Calculated mean nearest-neighbour distance, density, elastic constant C13 and Debye temperature for crystals of space group I4/mmm

Calculated here with MACE-MPA-0 in MACE 0.3.16: mean nearest-neighbour distance, density, elastic constant C13 and Debye temperature of 15 crystals of space group I4/mmm, one row per crystal.

\begin{tabular}{lrrrr}
\hline
crystal & mean nearest-neighbour distance (Å) & density (g/cm³) & C13 (GPa) & elastic Debye temperature (K) \\
\hline
Ta8Pd & 2.854 & 15.918 & 187.61 & 231 \\
Fe2Pd3Pt2 & 2.670 & 13.305 & 165.09 & 280 \\
TaNb4N5 & 2.186 & 9.354 & 200.02 & 439 \\
Fe2Pd & 2.614 & 8.986 & 132.42 & 334 \\
Mn3Ga2Co6Si & 2.449 & 8.212 & 148.92 & 500 \\
Fe5Cu3 & 2.524 & 8.160 & 130.28 & 387 \\
In4Ag3 & 3.047 & 8.130 & 40.31 & 100 \\
Zr3RuN4 & 2.233 & 7.718 & 149.36 & 516 \\
TiNb4N5 & 2.153 & 7.600 & 168.96 & 570 \\
V7Co & 2.548 & 6.653 & 157.57 & 409 \\
Ba2HfTe4 & 3.011 & 5.923 & 24.89 & 170 \\
Ba2TiTe4 & 2.970 & 5.404 & 24.83 & 170 \\
Co3Ni2Si10 & 2.322 & 4.859 & 165.10 & 529 \\
Ca3Ru2O7 & 2.079 & 4.770 & 127.69 & 448 \\
Al6Cu2Ru & 2.516 & 4.359 & 81.63 & 395 \\
\hline
\end{tabular}

There is a general tendency for a higher Debye temperature to come with a smaller mean nearest-neighbour distance. Compared with Ca3Ru2O7, Co3Ni2Si10 has a higher Debye temperature, 529 K against 448 K, and nevertheless a larger mean nearest-neighbour distance, 2.322 Å against 2.079 Å.

The highest Debye temperature in the table belongs to TiNb4N5 (570 K), the lowest Debye temperature to In4Ag3 (100 K). Those that contain nitrogen, 3 in number, average a Debye temperature of 508 K. For the other crystals the mean is 329 K.